## Ionisation energy, band gap and electron affinity of films with (11-20) faces

r2SCAN calculations in VASP give the ionisation energy, band gap and electron affinity of the 13 films with (11-20) faces listed here. The structures were relaxed beforehand with PBEsol.

```
crystal	crystal structure	film	ionisation energy (eV)	band gap (eV)	electron affinity (eV)
BaLiBi(11-20)	P-6m2	9.7 Å	2.794	0.398	2.396
In2AsN(11-20)	R3m	5.8 Å	4.993	0.425	4.568
CaAlAs(11-20)	P3m1	7.9 Å	3.341	0.485	2.856
B2PN(11-20)	R3m	8.7 Å	4.951	0.488	4.463
GeSn(11-20)	R-3m	8.6 Å, H-capped	4.618	0.742	3.877
MnTe(11-20)	wurtzite	8.9 Å	4.940	0.759	4.181
AlBSbAs(11-20)	R3m	7.7 Å	5.169	0.785	4.385
GeSb2Se4(11-20)	R-3m	7.7 Å	4.939	0.802	4.137
GaInSb2(11-20)	P3m1	8.9 Å	4.955	1.136	3.818
TiSiC2(11-20)	P3m1	8.1 Å	4.443	1.199	3.244
AlAs(11-20)	wurtzite	6.0 Å	5.695	1.249	4.445
Zn3CdO4(11-20)	P3m1	6.6 Å	6.143	1.487	4.656
AlH3(11-20)	R-3c	8.8 Å	6.873	2.779	4.094
```

Crystals with a larger electron affinity mostly have a higher ionisation energy as well. Against this tendency, B2PN(11-20) has a larger electron affinity than AlH3(11-20) (4.463 eV against 4.094 eV) and yet a lower ionisation energy (4.951 eV against 6.873 eV).

GeSb2Se4(11-20) and GaInSb2(11-20) also run against the tendency, since the electron affinity is larger for GeSb2Se4(11-20) (4.137 eV against 3.818 eV) but the ionisation energy of GeSb2Se4(11-20) (4.939 eV) is lower than that of GaInSb2(11-20) (4.955 eV). Similar electron affinity does not mean similar ionisation energy: GeSb2Se4(11-20) and AlH3(11-20) have 4.137 eV and 4.094 eV, but 4.939 eV and 6.873 eV.